# Table of outward shift of the neighbours, defect formation energy and gap between filled and empty levels for point defects in crystals that contain oxygen

For each of 10 point defects in crystals that contain oxygen, the following table gives the outward shift of the neighbours, defect formation energy and gap between filled and empty levels as calculated with PW91 in SIESTA.

```
crystal    crystal structure                               defect  mean outward shift of neighbours (Å)  defect formation energy (eV)  gap between filled and empty levels (eV)
HfSnO4                  Cmmm  Hf-on-Sn antisite, cell of 24 atoms                                 −0.01                         −6.07                                      1.99
Mg2ZnCdO4               P3m1  Mg-on-Cd antisite, cell of 32 atoms                                 −0.17                         −3.42                                      1.34
WMoO6                   P4mm   Mo-on-W antisite, cell of 32 atoms                                  0.00                          0.96                                      0.00
LiPbIO                  C2/m          I vacancy, cell of 23 atoms                                  0.37                          3.28                                      0.00
KNa2AuO2                Pnnm          O vacancy, cell of 23 atoms                                 −0.05                          3.41                                      1.53
TiO2                P4_2/mnm         Ti vacancy, cell of 23 atoms                                  0.21                          4.99                                      0.14
MgCO3                   R-3c          O vacancy, cell of 39 atoms                                 −0.19                          5.00                                      3.32
SnO2                P4_2/mnm         Sn vacancy, cell of 23 atoms                                  0.05                          6.23                                      0.00
SrMoO4                I4_1/a         Sr vacancy, cell of 23 atoms                                  0.10                         11.24                                      0.00
ZrHfO4                 P-4m2         Hf vacancy, cell of 23 atoms                                  0.10                         16.10                                      0.20
```

Moving to entries with a larger gap between filled and empty levels, one usually finds that the outward shift of the neighbours is smaller. This does not hold for the Ti vacancy in TiO2 compared with the Mo-on-W antisite in WMoO6. With a larger gap between filled and empty levels, 0.14 eV versus 0.00 eV, the Ti vacancy in TiO2 nonetheless has a larger outward shift of the neighbours, 0.21 Å versus 0.00 Å. The Hf-on-Sn antisite in HfSnO4 and the Mg-on-Cd antisite in Mg2ZnCdO4 provide a further exception: with 1.99 eV, the gap between filled and empty levels of the Hf-on-Sn antisite in HfSnO4 is larger than the 1.34 eV of the Mg-on-Cd antisite in Mg2ZnCdO4, while the outward shift of the neighbours of the Hf-on-Sn antisite in HfSnO4, at −0.01 Å, is larger than that of the Mg-on-Cd antisite in Mg2ZnCdO4 (−0.17 Å).

For each defect, the energy refers to a neutral defect and to atoms exchanged with the pure elements.